Crystals that contain strontium: net spin moments per atom

The table below lists the net spin moments per atom of 9 crystals that contain strontium, calculated with LDA in SIESTA. The structures used here come from an earlier relaxation with PBEsol, not with the method used for these values. The mean atomic mass needs no calculation of this kind, since it follows from the formula of each crystal.

```json
[
  {"crystal": "Sr2NiWO6 (P4/mbm)", "mean atomic mass (u)": 51.38, "net moment per atom (μB)": 0.1},
  {"crystal": "BaSrRhO4 (I4mm)", "mean atomic mass (u)": 55.98, "net moment per atom (μB)": 0.0},
  {"crystal": "Sr2ZrRuO6 (I4/m)", "mean atomic mass (u)": 46.35, "net moment per atom (μB)": 0.2},
  {"crystal": "Sr3Fe2O5 (Immm)", "mean atomic mass (u)": 45.45, "net moment per atom (μB)": 0.5},
  {"crystal": "Sr2MnO4 (I4/mmm)", "mean atomic mass (u)": 42.02, "net moment per atom (μB)": 0.4},
  {"crystal": "Sr2Mn2O5 (Pbam)", "mean atomic mass (u)": 40.57, "net moment per atom (μB)": 0.9},
  {"crystal": "SrYCoO4 (Cmcm)", "mean atomic mass (u)": 42.78, "net moment per atom (μB)": 0.1},
  {"crystal": "SrRuO3 (cubic perovskite)", "mean atomic mass (u)": 47.34, "net moment per atom (μB)": 0.2},
  {"crystal": "NaSr3IrO6 (R-3c)", "mean atomic mass (u)": 52.19, "net moment per atom (μB)": 0.1}
]
```

The net spin moment per atom ranges from 0.0 μB for BaSrRhO4 to 0.9 μB for Sr2Mn2O5. There is a general tendency for the net spin moment per atom to fall as the mean atomic mass rises, though not in every case. Compare SrRuO3 and SrYCoO4: the mean atomic mass is higher for SrRuO3 (47.34 u, against 42.78 u), but the net spin moment per atom is larger (0.2 μB, against 0.1 μB).